A table of maximum gap near the Fermi level and maximum atomic spin moment for point defects in crystals that contain zirconium

For 15 point defects in crystals that contain zirconium, the maximum gap near the Fermi level and maximum atomic spin moment were computed with PBEsol in Quantum ESPRESSO, and the results appear in the table.

```
crystal,crystal structure,defect,max. gap near the Fermi level (eV),max. spin moment of an atom (μB)
Ba2ZrHfO6,P4/mmm,"V-doped, cell of 40 atoms",1.707,0.734
Ba2ZrPbO6,I4/m,16.7% N,1.078,0.650
Zr3HfO8,Amm2,"Zr vacancy (site 1 of 2), cell of 23 atoms",3.139,0.622
Li8ZrO6,R-3,16.7% N,3.352,0.569
ZrTiPb2O6,Amm2,16.7% N,1.837,0.556
Ba3ZrTi2O9,Cmm2,"N-doped, cell of 30 atoms",1.164,0.554
ZrSO,P2_13,"N-doped, cell of 24 atoms",1.760,0.518
ZrTiSi2O8,Pm,6.25% N,2.594,0.501
Mg4ZrTiO8,C2/m,"Mg vacancy (6-fold site), cell of 27 atoms",2.136,0.457
ZrO2,P2_1/c,"P-doped, cell of 24 atoms",1.360,0.357
ZrHf3O8,I-42m,"Cu-doped, cell of 24 atoms",3.587,0.350
ZrSiO4,F-43m,"B-doped, cell of 24 atoms",4.668,0.143
ZrHfGe2O8,I-4,"Ga-doped, cell of 24 atoms",4.051,0.098
ZrHfGeSnO8,I-4,"Al-doped, cell of 48 atoms",3.506,0.094
BaZrB2O6,R-3,"In-doped, cell of 40 atoms",4.253,0.045
```

Among these crystals, B-doped ZrSiO4 had the largest maximum gap near the Fermi level, at 4.668 eV, and Ba2ZrPbO6 with 16.7% N the smallest, at 1.078 eV. Where the maximum atomic spin moment was larger, the maximum gap near the Fermi level was usually smaller. The tendency did not hold for the Zr vacancy in Zr3HfO8 and P-doped ZrO2. Although the Zr vacancy in Zr3HfO8 had the larger maximum atomic spin moment, 0.622 μB against 0.357 μB, its maximum gap near the Fermi level was larger (3.139 eV against 1.360 eV).